# Data set: formation energy, birefringence and refractive index of crystals of space group I4/m

Here we report the formation energy, birefringence and refractive index for 7 crystals of space group I4/m, all calculated with PBEsol using VASP 6.6.1.

```
crystal    formation energy (eV/atom)  birefringence, extraordinary less ordinary index  long-wavelength refractive index
ZrTiPb2O6                     -2.4794                                            0.0217                               2.8
Sr2ZrTiO6                     -3.3374                                            0.0196                               2.3
Sr2ZnMoO6                     -2.4667                                            0.0002                               2.3
Mg2HfTiO6                     -2.8999                                            0.0000                               2.3
Sr2HfTiO6                     -3.3870                                            0.0196                               2.3
Sr2MgMoO6                     -2.7740                                            0.0127                               2.2
Mg4ZnO5                       -2.5415                                            0.0212                               1.9
```

Sr2HfTiO6 shows the lowest formation energy (-3.3870 eV/atom), while Sr2ZnMoO6 shows the highest (-2.4667 eV/atom). We see no clear link between the birefringence and the formation energy across this table. Averaged over the 4 crystals that contain titanium, the formation energy comes to -3.0259 eV/atom. The other crystals give a mean of -2.5941 eV/atom.